**Crystals of four elements: formation energy and minimum direct gap**

The 9 crystals of four elements in the table below were treated with PBE in GPAW, and their calculated formation energy and minimum direct gap are listed. Unlike the other columns, the mean atomic mass is obtained from the formula rather than from the calculations.

| crystal | structure | formation energy (eV/atom) | minimum direct gap (eV) | mean atomic mass (u) |
|---|---|---|---|---|
| SrCaLi2H6 | P4/mmm | -0.482 | 1.6 | 15 |
| Cd6Te2SeS3 | P31m | -0.554 | 0.3 | 92 |
| Zn3CdTeSe3 | Pmm2 | -0.613 | 0.7 | 84 |
| GeHClO | Pmm2 | -0.782 | 1.7 | 31 |
| CsAsH2O4 | P2_1 | -1.339 | 3.9 | 34 |
| LaMgAlO4 | I4mm | -2.409 | 2.5 | 36 |
| Sr2TaInO6 | Fm-3m | -2.623 | 4.1 | 57 |
| ZrHfTi2O8 | P422 | -3.194 | 3.0 | 41 |
| SrSc2HfO6 | R32 | -3.195 | 2.9 | 45 |

The formation energy broadly decreases as the minimum direct gap increases across the table. The comparison of CsAsH2O4 with SrSc2HfO6 runs counter to this trend. Although CsAsH2O4 has the larger minimum direct gap of the two (3.9 eV against 2.9 eV), its formation energy is higher (-1.339 eV/atom against -3.195 eV/atom). Crystals that contain oxygen, of which there are 6, show a mean formation energy of -2.257 eV/atom, against -0.550 eV/atom for the rest of the table. SrCaLi2H6 shows the highest formation energy (-0.482 eV/atom) and SrSc2HfO6 the lowest (-3.195 eV/atom).